Point defects in crystals that contain silicon: maximum gap near the Fermi level and maximum shift of a host atom

The table lists the maximum gap near the Fermi level and maximum shift of a host atom of 12 point defects in crystals that contain silicon. The values were calculated with PBEsol in GPAW.

| crystal | crystal structure | defect | max. gap near the Fermi level (eV) | max. shift of a host atom (Å) |
|---|---|---|---|---|
| SiO2 | P1 | O vacancy (site 1 of 8), cell of 23 atoms | 4.7 | 0.311 |
| SiGeSnO6 | P1 | O vacancy (site 5 of 6), cell of 26 atoms | 2.9 | 0.447 |
| ZnSiO3 | Imm2 | Zn vacancy, cell of 29 atoms | 2.9 | 0.195 |
| SiGeO4 | Cmmm | O vacancy (next to 2 Ge and 1 Si), cell of 23 atoms | 2.1 | 0.167 |
| SiC3 | R3m | C-on-Si antisite, −0.75% biaxial strain in the (0001) plane, cell of 28 atoms | 1.5 | 0.203 |
| Si2GeN4 | P2_1/m | N vacancy (site 2 of 4), cell of 27 atoms | 1.2 | 0.232 |
| HfSiC2 | R3m | Si interstitial, cell of 29 atoms | 1.0 | 0.230 |
| Si3Ge3N8 | Pm | N vacancy (site 3 of 8), cell of 27 atoms | 1.0 | 0.153 |
| Si5SnC6 | Pm | C vacancy (site 5 of 6), cell of 23 atoms | 0.8 | 0.184 |
| Si5Ge3 | Cm | Ge-on-Si antisite (site 2 of 5), cell of 32 atoms | 0.4 | 0.040 |
| Si9Ge | Cm | Si interstitial, cell of 31 atoms | 0.4 | 0.180 |
| Si3Ge4Sn | P-43m | Si-on-Ge antisite, cell of 32 atoms | 0.2 | 0.039 |

Crystals with a larger maximum gap near the Fermi level mostly have a larger maximum shift of a host atom as well. The O vacancy in SiGeO4 and the Si interstitial in HfSiC2 are an exception. The O vacancy in SiGeO4 has the larger maximum gap near the Fermi level (2.1 eV against 1.0 eV). Yet its maximum shift of a host atom is smaller, at 0.167 Å against 0.230 Å. The Zn vacancy in ZnSiO3 is another exception. Its maximum gap near the Fermi level of 2.9 eV is larger than that of the N vacancy in Si2GeN4 (1.2 eV), yet its maximum shift of a host atom of 0.195 Å is smaller than the 0.232 Å of the N vacancy in Si2GeN4. The maximum gap near the Fermi level of the O vacancy in SiO2 is 4.7 eV. This is the largest value in the table. The maximum gap near the Fermi level of the Si-on-Ge antisite in Si3Ge4Sn is the smallest, at 0.2 eV. The mean maximum gap near the Fermi level is 3.1 eV for the 4 crystals that contain oxygen. It is 0.8 eV for the rest.